Below are calculated values of the mean nearest-neighbour distance, density and formation energy for 9 crystals that contain titanium. The method throughout was MACE-MPA-0, run in MACE 0.3.16. No calculation was needed for the mean atomic mass, which is fixed by the formula.

| crystal | structure | mean atomic mass (u) | mean nearest-neighbour distance (Å) | density (g/cm³) | formation energy (eV/atom) |
|---|---|---|---|---|---|
| HfTiGe2O8 | I-4 | 42 | 1.8421 | 6.813 | −2.56 |
| TiTaSe4 | Cmmm | 91 | 2.5276 | 6.349 | −0.80 |
| Mg4HfTiO8 | C2/m | 32 | 2.0075 | 4.653 | −3.09 |
| TiNb3Ir8 | P-4m2 | 155 | 2.7220 | 15.936 | −0.29 |
| TiNi3 | Cu3Au type | 56 | 2.5524 | 7.907 | −0.46 |
| HfTiCr2N4 | P2/m | 48 | 2.0940 | 8.383 | −1.07 |
| Hf5TiC2N4 | P-3m1 | 85 | 2.2497 | 12.164 | −1.53 |
| Ba2CeTiO6 | P4/mmm | 56 | 2.2310 | 6.042 | −3.21 |
| Sr2TiNbO6 | I4/m | 41 | 2.1361 | 5.300 | −3.12 |

By and large, the density rises with the formation energy. Crystals whose formation energy is higher tend to have a density that is higher. TiTaSe4 goes against this: its formation energy is higher than that of Hf5TiC2N4 (−0.80 eV/atom against −1.53 eV/atom), yet its density is lower (6.349 g/cm³ against 12.164 g/cm³). For formation energy, the extremes are TiNb3Ir8 at −0.29 eV/atom and Ba2CeTiO6 at −3.21 eV/atom, the former being the highest and the latter the lowest in the set.